Lattice parameter b and density of crystals of space group Pm that contain selenium

For 15 crystals of space group Pm that contain selenium I computed the lattice parameter b and density with r2SCAN+D3(BJ) in the unnamed plane-wave code, and the results are collected in the table below.

| crystal | b (Å) | density (g/cm³) |
|---|---|---|
| W4Te3Se5 | 3.386 | 9.3 |
| Re2W2Se7S | 3.242 | 9.1 |
| Hf2ReWSe3S5 | 3.339 | 7.5 |
| Mo4Te3Se5 | 3.388 | 7.2 |
| Mo4Se7S | 3.284 | 6.7 |
| ZrPtSe2S2 | 3.676 | 6.4 |
| Hf2TiWSe3S5 | 3.419 | 6.4 |
| Th2Se3S3 | 4.194 | 6.0 |
| ZrTiSe6 | 3.656 | 5.6 |
| Cd4Te2SeS | 4.416 | 5.6 |
| GaIn3Se4 | 3.949 | 5.4 |
| GeSnSe2S2 | 3.625 | 5.0 |
| GaIn3Se2S2 | 3.863 | 5.0 |
| ZrTiSe2S4 | 3.570 | 4.3 |
| Mg8TeSeS6 | 4.105 | 2.6 |

There is a general tendency for the density to be lower where the lattice parameter b is larger, with some exceptions. One pair that goes against the trend is Th2Se3S3 and ZrTiSe2S4. The lattice parameter b is 4.194 Å for Th2Se3S3 and 3.570 Å for ZrTiSe2S4, while the density is 6.0 g/cm³ and 4.3 g/cm³, so the density of Th2Se3S3 is higher despite its larger lattice parameter b. Averaged over the 4 entries that contain tungsten, the density is 8.1 g/cm³, while the remaining crystals average 5.4 g/cm³.